The table lists 13 films that contain indium. For each one it gives the surface energy and mean nearest-neighbour distance. All values were calculated with PET-MAD-S 1.6 in UPET.

| crystal | crystal structure | film | surface energy (J/m²) | mean nearest-neighbour distance (Å) |
|---|---|---|---|---|
| Al2InAs3(100) | I-4m2 | 6.1 Å | 0.78 | 2.485 |
| In4AsP3(010) | Cm | 6.3 Å | 0.66 | 2.537 |
| Li2InSbSe4(100) | I-4m2 | 5.6 Å | 0.15 | 2.626 |
| AlGa3In2N6(10-10) | P31m | 4.9 Å | 1.71 | 1.905 |
| GaInS3(10-10) | R32 | 7.4 Å | 0.04 | 2.353 |
| AlInP2(110) | I-42d | 6.0 Å | 0.91 | 2.381 |
| InAlN2(010) | Pna2_1 | 10.0 Å | 1.89 | 1.913 |
| InAgSe2(110) | I-42d | 12.9 Å | 0.33 | 2.584 |
| AlInSbAs(11-20) | R3m | 8.7 Å | 0.48 | 2.565 |
| In3Sb2As(11-20) | P3m1 | 4.5 Å | 0.41 | 2.696 |
| Ti4InSbC2(11-20) | P-6m2 | 6.4 Å | 2.09 | 2.248 |
| In2CdSe4(101) | I-42m | 15.9 Å | 0.48 | 2.567 |
| InTe(100) | I4/mcm | 4.3 Å | 0.19 | 2.982 |

Crystals with a higher surface energy mostly have a smaller mean nearest-neighbour distance. The rule is not strict, though. Not every crystal fits. In2CdSe4(101) has a higher surface energy than GaInS3(10-10), 0.48 J/m² against 0.04 J/m². Yet its mean nearest-neighbour distance is larger, 2.567 Å against 2.353 Å. InTe(100) has the largest mean nearest-neighbour distance in the table, at 2.982 Å. AlGa3In2N6(10-10) has the smallest, at 1.905 Å.